Point defects in crystals that contain nitrogen and their calculated change in volume per atom and density of states near the Fermi level

Calculated values of the change in volume per atom and density of states near the Fermi level are reported for 10 point defects in crystals that contain nitrogen. All calculations were performed with the unnamed code at the PBEsol level.

| crystal | crystal structure | defect | change in volume (%) | DOS within 0.4 eV of the Fermi level (states/eV per atom) |
|---|---|---|---|---|
| Ga2In2AsN3 | R3m | Mg-doped, cell of 32 atoms | -1.70 | 0.07 |
| ZrN | rock salt | 12.5% Li | -1.64 | 0.26 |
| ZrTiN2 | C2 | Fe-doped, cell of 32 atoms | 0.21 | 0.38 |
| ZrHfN2 | P-6m2 | 5.56% C | 0.43 | 0.25 |
| Hf3TiN4 | C2/m | B-doped, cell of 48 atoms | 0.76 | 0.34 |
| VMoN2 | P-6m2 | Ta-doped, cell of 36 atoms | 1.47 | 0.45 |
| HfN | rock salt | Ce-doped, cell of 32 atoms | 2.09 | 0.34 |
| MoN | P6_3/mmc | Gd-doped, cell of 32 atoms | 2.27 | 0.40 |
| TiN | rock salt | Gd-doped, cell of 32 atoms | 3.50 | 0.39 |
| NbN | NiAs type | 25% F | 8.33 | 0.54 |

The upper end of the density of states near the Fermi level range is occupied by NbN with 25% F (0.54 states/eV per atom) and the lower end by Mg-doped Ga2In2AsN3 (0.07 states/eV per atom). A higher density of states near the Fermi level is generally accompanied by a larger change in volume per atom, although the trend is not strict. An exception is provided by Ta-doped VMoN2 and Gd-doped TiN: Ta-doped VMoN2 has the higher density of states near the Fermi level (0.45 states/eV per atom against 0.39 states/eV per atom), yet its change in volume per atom is smaller (1.47 % against 3.50 %).